## Density, mean nearest-neighbour distance and formation energy for a set of crystals of space group I4/mcm

For 16 crystals of space group I4/mcm, the table gives the density, mean nearest-neighbour distance and formation energy as obtained from PBE calculations carried out with Quantum ESPRESSO. The mean atomic mass is simply obtained from the formula, whereas the other values come from the calculations.

```
crystal   density (g/cm³)  mean nearest-neighbour distance (Å)  mean atomic mass (u)  formation energy (eV/atom)
AlTlH4                5.4                                1.913                 39.23                        0.11
ScAlO3                4.2                                1.921                 23.99                       −3.06
MgGeO3                4.9                                1.953                 28.99                       −1.80
AlTlF4                5.8                                2.015                 51.23                       −2.97
AgAuF4                6.6                                2.077                 63.47                       −1.11
MgHfO3                6.7                                2.108                 50.16                       −2.82
SrTiO3                5.0                                2.111                 36.70                       −3.15
SrSnO3                6.1                                2.188                 50.87                       −2.15
W2B                  16.9                                2.392                126.16                       −0.26
AlTlCl4               3.8                                2.537                 62.19                       −1.30
Al3Mo5                7.5                                2.573                 70.09                       −0.15
KGe2Br5               3.7                                2.711                 72.98                       −0.96
Zr2Al                 5.5                                2.851                 69.81                       −0.33
CdPbSe2               7.7                                2.865                119.39                       −0.45
KBa4Sb3O              4.8                                2.876                107.74                       −1.34
CsPbBr3               4.6                                3.178                115.96                       −1.41
```

There is a general tendency in the table for the mean nearest-neighbour distance to be larger when the mean atomic mass is higher. W2B and Zr2Al go against this trend. W2B has the higher mean atomic mass of the two (126.16 u against 69.81 u), yet its mean nearest-neighbour distance, 2.392 Å, is smaller than that of Zr2Al, 2.851 Å. One more exception involves AlTlF4 and SrTiO3. If we compare the two, the mean atomic mass of AlTlF4 is higher, 51.23 u against 36.70 u. Its mean nearest-neighbour distance, however, is smaller: 2.015 Å for AlTlF4 and 2.111 Å for SrTiO3. The mean nearest-neighbour distance ranges from 1.913 Å for AlTlH4 to 3.178 Å for CsPbBr3.